For 11 crystals that contain aluminium, volume per atom, Fermi velocity and density of states near the Fermi level were calculated with optB88-vdW using CP2K and are tabulated below.

```
crystal,volume per atom (Å³),mean Fermi velocity (×10⁵ m/s),DOS within 0.2 eV of the Fermi level (states/eV per atom)
ZnAl (R-3m),16.23,14.02,0.34
AlCd (R-3m),20.84,12.94,0.38
Al2RhRu (Heusler),13.55,8.07,0.29
AlAs (rock salt),19.01,7.13,0.43
AlP (rock salt),16.47,6.22,0.34
AlAuTe2 (P-3m1),25.69,5.91,0.39
YAl (CsCl type),23.46,5.54,0.38
AlRu (CsCl type),13.56,5.42,0.81
AlWC2 (P3m1),12.74,3.06,0.45
AlRu2W (Heusler),14.45,2.42,1.04
AlRu2Mo (Heusler),14.44,2.38,0.97
```

A higher density of states near the Fermi level tends to go with a lower Fermi velocity, with some exceptions. The trend does not hold for AlAs and YAl. AlAs has the higher density of states near the Fermi level, 0.43 states/eV per atom against 0.38 states/eV per atom, but its Fermi velocity is higher, 7.13 ×10⁵ m/s against 5.54 ×10⁵ m/s. The density of states near the Fermi level ranges from 0.29 states/eV per atom for Al2RhRu to 1.04 states/eV per atom for AlRu2W.